Values of density and mean nearest-neighbour distance for crystals of space group Fmm2

Here 14 crystals of space group Fmm2 are listed with density and mean nearest-neighbour distance. These values were calculated in SevenNet with SevenNet-l3i5. The column of mean atomic mass needs no calculation. The formula fixes it.

<table>
<tr><th>crystal</th><th>mean atomic mass (u)</th><th>density (g/cm³)</th><th>mean nearest-neighbour distance (Å)</th></tr>
<tr><td>Ag3W4</td><td>151.3</td><td>14.9</td><td>2.7344</td></tr>
<tr><td>GaIn3Sb2P2</td><td>90.0</td><td>5.0</td><td>2.5713</td></tr>
<tr><td>K2WBr3Cl3</td><td>67.6</td><td>3.6</td><td>2.7051</td></tr>
<tr><td>ZrSn3O8</td><td>47.9</td><td>2.6</td><td>1.9472</td></tr>
<tr><td>W3Si2Ge4</td><td>99.8</td><td>11.2</td><td>2.6664</td></tr>
<tr><td>V4Co2Ni2Si3Ge</td><td>49.7</td><td>6.0</td><td>2.3337</td></tr>
<tr><td>Li2Ag2Sn2Sb3As</td><td>90.7</td><td>5.5</td><td>2.7006</td></tr>
<tr><td>Fe2Sn3Pb</td><td>112.5</td><td>9.3</td><td>2.7851</td></tr>
<tr><td>AlIn3As2P2</td><td>72.9</td><td>4.6</td><td>2.4993</td></tr>
<tr><td>Al12Ni2Rh6IrRu3</td><td>64.8</td><td>8.1</td><td>2.5667</td></tr>
<tr><td>Al4P2TeSe</td><td>47.1</td><td>3.6</td><td>2.4470</td></tr>
<tr><td>Al2GaIn5P8</td><td>59.1</td><td>4.0</td><td>2.4564</td></tr>
<tr><td>Cs2Au2I3Br3</td><td>128.0</td><td>5.3</td><td>2.8938</td></tr>
<tr><td>Al2In2AsP3</td><td>56.4</td><td>3.9</td><td>2.4573</td></tr>
</table>

The table shows a tendency. As the density grows, the mean atomic mass mostly grows as well. Compare V4Co2Ni2Si3Ge with K2WBr3Cl3. The density of V4Co2Ni2Si3Ge is higher: 6.0 g/cm³ against 3.6 g/cm³. The mean atomic mass of V4Co2Ni2Si3Ge is lower: 49.7 u against 67.6 u. The volume per atom of K2WBr3Cl3 is 31.09 Å³. That of V4Co2Ni2Si3Ge is 13.69 Å³. This difference outweighs the heavier atoms of K2WBr3Cl3. As a result, K2WBr3Cl3 is the less dense crystal.